Below, the table shows the volume per atom and density of 7 crystals that contain cobalt, as we calculate them with PBEsol+D4 in GPAW 26.7.0. We do not calculate the mean atomic mass. We take it from the formula of each crystal.

```
crystal   structure  mean atomic mass (u)  volume per atom (Å³)  density (g/cm³)
CoO       rock salt                  37.5                  9.03             6.89
AlCo3    Cu3Au type                  50.9                 10.84             7.80
TiCo3    Cu3Au type                  56.2                 11.03             8.46
Co3W     Cu3Au type                  90.2                 11.06            13.54
CoSi2      fluorite                  38.4                 12.37             5.15
TiCo      CsCl type                  53.4                 12.53             7.08
CoPd3    Cu3Au type                  94.5                 13.55            11.59
```

Co3W has the highest density in the table (13.54 g/cm³), and CoSi2 has the lowest density (5.15 g/cm³). As a rule, the table shows a higher density for crystals whose mean atomic mass is higher.

The trend breaks for CoSi2 and CoO. Although the mean atomic mass of CoSi2 is higher (38.4 u, compared with 37.5 u for CoO), the density of CoSi2 is lower (5.15 g/cm³, compared with 6.89 g/cm³). In CoSi2 the atoms are heavier than in CoO, but they also have more room, at 12.37 Å³ per atom against 9.03 Å³. Density is mean atomic mass divided by volume per atom, so the larger volume makes CoSi2 the less dense of the two.